Results for films that contain nitrogen: work function and density of states near the Fermi level

Calculations were carried out with CP2K at the PBEsol level for 11 films that contain nitrogen. The work function and density of states near the Fermi level obtained are listed below. All structures had been relaxed previously, using PBE.

```
crystal          crystal structure    film  work function (eV)  DOS within 0.2 eV of the Fermi level (states/eV per atom)
TaW2MoN4(11-20)               P3m1   7.2 Å                4.50                                                      0.584
TaMoN(100)                  P4/nmm   6.2 Å                3.95                                                      0.700
HfVN2(11-20)                 P-6m2   7.4 Å                3.91                                                      0.675
Ti2NbN3(100)                  C2/m  12.9 Å                3.11                                                      0.444
VWCN(11-20)                    R3m   6.1 Å                4.53                                                      0.497
Ti2CN(10-10)                  R-3m   3.5 Å                3.42                                                      0.380
TiN(110)                 rock salt   7.5 Å                3.13                                                      0.495
TaWN2(11-20)                 P-6m2   7.3 Å                4.61                                                      0.444
ZrHf4N5(010)                  Immm   6.8 Å                2.30                                                      0.353
Hf2TiN3(001)                I4/mmm   6.7 Å                2.43                                                      0.382
ZrTiN2(010)                   Pmmn   6.7 Å                2.71                                                      0.384
```

A tendency is observed for the work function to be larger where the density of states near the Fermi level is higher. A departure from this tendency is seen for HfVN2(11-20) and TaWN2(11-20). Although the density of states near the Fermi level of HfVN2(11-20) (0.675 states/eV per atom) is higher than that of TaWN2(11-20) (0.444 states/eV per atom), its work function is smaller, at 3.91 eV against 4.61 eV. An exception is likewise recorded for TaMoN(100) relative to VWCN(11-20). The higher density of states near the Fermi level belongs to TaMoN(100), at 0.700 states/eV per atom against 0.497 states/eV per atom, yet a work function of 3.95 eV is obtained for TaMoN(100), which is smaller than the 4.53 eV of VWCN(11-20). For VWCN(11-20) and TiN(110), the density of states near the Fermi level is nearly identical (0.497 states/eV per atom and 0.495 states/eV per atom), but the work function differs markedly (4.53 eV and 3.13 eV).